# Crystals of three elements, longitudinal speed of sound, volume per atom and shear modulus

I ran SevenNet-l3i5 calculations in SevenNet 0.13.0 on 9 crystals of three elements to get their longitudinal speed of sound, volume per atom and shear modulus. The table gives the results.

```
crystal	structure	longitudinal speed of sound (km/s)	volume per atom (Å³)	shear modulus (GPa)
Sn6Se5S	P2/m	3.69	27.31	21.53
MgGa3Ni4	R-3m	4.59	12.68	18.16
LuYO3	P2/m	5.06	13.34	39.98
V6FeAu	Pm-3	5.33	13.56	50.62
Co2NiCu	P2/m	5.83	11.16	77.79
Ta2NbP3	P-62m	6.18	16.00	122.26
Hf2TiC3	Immm	6.81	11.83	178.42
Ta2Nb3C5	C2/m	7.16	11.36	162.55
Ti3AlO6	R3	8.05	10.12	62.22
```

Crystals with a larger volume per atom mostly have a lower longitudinal speed of sound, though not without exceptions. Ta2NbP3 does not fit this: its volume per atom is larger than that of MgGa3Ni4 (16.00 Å³ against 12.68 Å³), yet its longitudinal speed of sound is higher (6.18 km/s against 4.59 km/s). Sn6Se5S has the largest volume per atom in the table, 27.31 Å³, and Ti3AlO6 the smallest, 10.12 Å³.